# Table: band gap, ionisation energy and electron affinity of single layers that contain bromine

Runs in GPAW with PBEsol gave the band gap, ionisation energy and electron affinity of the 16 single layers that contain bromine listed in the table.

```
crystal      band gap (eV)  ionisation energy (eV)  electron affinity (eV)
Zn3CoBr8               0.3                    6.00                     5.7
Na2ReI4Br2             0.9                    6.01                     5.1
NbSeSBr2               1.4                    5.23                     3.8
HgGeBr6                1.5                    6.78                     5.3
CdGeBr6                1.6                    6.92                     5.4
CuBr                   1.6                    5.22                     3.7
MgGeBr5Cl              1.7                    7.13                     5.4
CrAlBr6                1.8                    6.38                     4.6
CdGeBr4Cl2             1.8                    7.06                     5.2
MgHgBr4                2.2                    6.90                     4.7
BiSbBr6                2.5                    6.73                     4.2
BiBr3                  3.0                    7.16                     4.2
MgCdBr4                3.4                    7.14                     3.7
Zn3CdBr8               3.5                    6.98                     3.5
MgZnBr4                3.5                    7.12                     3.6
Mg2Zn2Br7Cl            3.7                    7.17                     3.5
```

In most cases, a crystal with a larger band gap also showed a higher ionisation energy. BiSbBr6 and MgGeBr5Cl were one exception. Although BiSbBr6 had the larger band gap (2.5 eV, against 1.7 eV for MgGeBr5Cl), its ionisation energy of 6.73 eV was lower than the 7.13 eV of MgGeBr5Cl. The mean band gap was 2.9 eV among the 5 crystals that contain magnesium and 1.8 eV among the rest. The band gap ranged from 0.3 eV for Zn3CoBr8 up to 3.7 eV for Mg2Zn2Br7Cl.